The table lists the minimum direct gaps of 10 crystals that contain oxygen, calculated with PBE+D3(BJ) in Quantum ESPRESSO. The crystal structures had been relaxed beforehand with a different method, PBE. The mean atomic mass column is derived from the formula, not from the calculations.

| crystal | structure | mean atomic mass (u) | minimum direct gap (eV) |
|---|---|---|---|
| AuSn2AsO6 | Pmm2 | 60.53 | 0.6 |
| GeSnO4 | Pmn2_1 | 42.56 | 0.7 |
| AuSn2SbO6 | Pmm2 | 65.21 | 0.9 |
| Ga4GeO8 | C2/m | 36.89 | 2.0 |
| ZnSeO4 | Cmcm | 34.72 | 2.2 |
| NaNO3 | R3m | 17.00 | 2.6 |
| La2O3 | P-3m1 | 65.16 | 4.0 |
| SiO2 | rutile | 20.03 | 5.1 |
| SiO2 | P6_222 | 20.03 | 5.8 |
| Li3PO4 | Pnma | 14.47 | 5.9 |

Li3PO4 has the largest minimum direct gap in the set, 5.9 eV, while AuSn2AsO6 has the smallest minimum direct gap, 0.6 eV. As a tendency, the minimum direct gap and the mean atomic mass move in opposite directions. Compared with Ga4GeO8, La2O3 goes against the tendency. Its minimum direct gap is larger (4.0 eV against 2.0 eV), but its mean atomic mass is higher (65.16 u against 36.89 u). A similar exception appears for AuSn2SbO6 relative to AuSn2AsO6. Its minimum direct gap is larger (0.9 eV against 0.6 eV), while its mean atomic mass is higher (65.21 u against 60.53 u). Averaged over the 3 crystals that contain tin, the minimum direct gap is 0.7 eV. The remaining crystals average 3.9 eV.